This table holds calculated mean nearest-neighbour distance, maximum zone-centre phonon frequency without LO shift, basal-plane lattice thermal conductivity at 300 K and minimum optical phonon frequency for 10 crystals that contain carbon. The method was PET-OMat-S, and the program was UPET 0.3.1.

| crystal | structure | mean nearest-neighbour distance (Å) | max. phonon at Γ, no LO shift (cm⁻¹) | basal-plane lattice thermal conductivity at 300 K (W/(m K)) | min. optical phonon at Γ (cm⁻¹) |
|---|---|---|---|---|---|
| Li2CN2 | I4/mmm | 1.57 | 2041.96 | 13.9 | 285.4 |
| KAlC2O6 | R-3 | 1.50 | 1410.48 | 6.4 | 124.6 |
| RbAlC2O6 | R-3 | 1.52 | 1407.64 | 4.5 | 86.6 |
| CsAlC2O6 | R-3 | 1.54 | 1403.56 | 3.6 | 64.4 |
| CO2 | P4_12_12 | 1.38 | 1224.60 | 38.6 | 158.3 |
| SiC | wurtzite | 1.89 | 805.94 | 424.2 | 256.3 |
| Al2CO | P-4m2 | 1.94 | 785.76 | 51.8 | 299.9 |
| Al2CO | I-42d | 1.94 | 785.66 | 28.9 | 260.7 |
| Al2CO | R-3m | 1.97 | 734.90 | 12.1 | 144.1 |
| TiSiC2 | R3m | 1.95 | 732.66 | 101.8 | 152.7 |

A higher basal-plane lattice thermal conductivity at 300 K usually goes with a higher minimum optical phonon frequency in this table. Compare TiSiC2 and Li2CN2. TiSiC2 has the higher basal-plane lattice thermal conductivity at 300 K, 101.8 W/(m K) against 13.9 W/(m K). Its minimum optical phonon frequency, 152.7 cm⁻¹, is still lower than the 285.4 cm⁻¹ of Li2CN2.

Only one element is swapped, moving down its group. The basal-plane lattice thermal conductivity at 300 K goes down step by step: KAlC2O6 6.4 W/(m K), RbAlC2O6 4.5 W/(m K), CsAlC2O6 3.6 W/(m K). Group 1: the 7 crystals that contain oxygen, mean basal-plane lattice thermal conductivity at 300 K 20.8 W/(m K). Group 2: all others, mean basal-plane lattice thermal conductivity at 300 K 180.0 W/(m K). The basal-plane lattice thermal conductivity at 300 K is highest for SiC and lowest for CsAlC2O6. The two values are 424.2 W/(m K) and 3.6 W/(m K).